### A comparison of crystals of two elements by density, volume per atom and formation energy

For this report I calculated the density, volume per atom and formation energy of 9 crystals of two elements with MACE-MPA-0, using MACE 0.3.16, and the results are collected in the table. Unlike the other columns, the mean atomic mass comes from the formula and not from the calculations.

\begin{tabular}{lrrrr}
\hline
crystal & density (g/cm³) & volume per atom (Å³) & mean atomic mass (u) & formation energy (eV/atom) \\
\hline
Sc2O3 (R-3) & 3.62 & 12.6 & 27.58 & -3.614 \\
CaMg (Cmmm) & 1.70 & 31.4 & 32.19 & -0.054 \\
TiSi (Cmmm) & 4.37 & 14.4 & 37.98 & -0.542 \\
NiS (NiAs type) & 5.59 & 13.5 & 45.38 & -0.271 \\
AgO (P4\_2/mmc) & 6.89 & 14.9 & 61.93 & -0.231 \\
CdO (R3m) & 6.25 & 17.1 & 64.20 & -1.142 \\
Cu3Au (P-6m2) & 11.52 & 14.0 & 96.90 & 0.067 \\
W4N3 (I4/mmm) & 16.71 & 11.0 & 111.05 & -0.071 \\
Nb3Pt4 (I4/mmm) & 14.92 & 16.8 & 151.29 & -0.559 \\
\hline
\end{tabular}

As far as I can see, the mean atomic mass tends to be higher where the density is higher, with some exceptions. For Sc2O3 and CaMg, the relation is reversed. The density of Sc2O3 is higher (3.62 g/cm³ against 1.70 g/cm³), but its mean atomic mass is lower (27.58 u against 32.19 u). At first it seemed odd to me that CaMg is less dense than Sc2O3 while having heavier atoms. The explanation is that the volume per atom is 31.4 Å³ in CaMg against 12.6 Å³ in Sc2O3, and density is mean atomic mass divided by volume per atom.